**Table of distance to the site's neighbours and change in volume per atom for point defects in crystals that contain sulfur**

Calculations with LDA in CP2K 2026.2 gave the distance to the site's neighbours and change in volume per atom of 19 point defects in crystals that contain sulfur shown in the table.

```
crystal     crystal structure                                                               defect  mean distance to neighbours (Å)  change in volume (%)
Sb2Te2S                   R3m                   12.5% Bi, +1.2% biaxial strain in the (0001) plane                            3.118                −0.870
InSbTe2S                  R3m                                           Br-doped, cell of 35 atoms                            3.063                 2.416
GeSb2Te3S                 R3m                                           Cd-doped, cell of 28 atoms                            3.002                −1.067
SnS2                CdI2 type                                           Bi-doped, cell of 27 atoms                            2.922                 2.570
HgS               zinc blende                                           Br-doped, cell of 32 atoms                            2.894                 2.327
SnPbTeS                   R3m                                           Ag-doped, cell of 28 atoms                            2.879                −2.154
VMo3Te6S2                Pmm2                                                             8.33% Bi                            2.844                 0.389
ZnIn2S4                   R3m                                                               25% Sb                            2.843                 5.488
Mo2TeSe2S                P3m1  I-doped, +1.5% biaxial strain in the (0001) plane, cell of 24 atoms                            2.794                −0.082
Bi2Te2S                  R-3m                                           As-doped, cell of 35 atoms                            2.790                −1.563
MgPbSeS                 P-6m2                   12.5% Al, +1.6% biaxial strain in the (0001) plane                            2.675                 0.247
TiS2                 I4_1/amd                                           Sb-doped, cell of 24 atoms                            2.557                 4.357
Zn3Hg3Te5S               P3m1                                                             11.1% Cu                            2.549                −1.062
Mo4Te3SeS4               P3m1                                                               25% Cl                            2.521                 0.438
AlAgSeS                   R3m   As-doped, +3% biaxial strain in the (0001) plane, cell of 28 atoms                            2.520                 0.340
MoS2                      R3m                                                             5.56% As                            2.519                −0.567
ZnAl2S4                   I-4                                                               10% Ge                            2.380                 0.973
Zn2SeS                  I-42m                                                              12.5% P                            2.288                 0.064
Zn3SeS2                  P3m1                                                              12.5% N                            1.942                −4.231
```

There is no evident relation between change in volume per atom and distance to the site's neighbours among these crystals. The largest value of change in volume per atom belongs to ZnIn2S4 with 25% Sb (5.488 %), the smallest to Zn3SeS2 with 12.5% N (−4.231 %).